Calculated minimum direct gaps: crystals that contain tantalum

The table below collects the minimum direct gaps for 12 crystals that contain tantalum, computed with PBE in SIESTA 5.4.2. For the structures, we used ones already relaxed with LDA, a separate method from the one used here. As for the mean atomic mass, that's read straight off the formula rather than computed.

| crystal | structure | mean atomic mass (u) | minimum direct gap (eV) |
|---|---|---|---|
| YTaO4 | P2/c | 56 | 4.469 |
| YScTa2O8 | P2 | 52 | 4.282 |
| YScTa2O8 | C2 | 52 | 3.861 |
| LuTaO4 | Pc | 70 | 3.626 |
| TaNbAl2O8 | I-4m2 | 38 | 3.442 |
| TaNbGa2O8 | I-4m2 | 45 | 3.304 |
| TaAlO4 | Pc | 45 | 3.287 |
| LuTaO4 | P-4m2 | 70 | 2.638 |
| Ba6Na2TaBiO12 | R-3 | 66 | 2.410 |
| NaLiTaVO6 | R3 | 36 | 2.275 |
| TaAgO3 | Fd-3m | 67 | 1.546 |
| TaMnAlCo | F-43m | 80 | 0.159 |

There is no obvious connection in this table between the mean atomic mass of a crystal and its minimum direct gap.

Here the calculations say nothing about whether each crystal can be made. Some of them exist only on paper.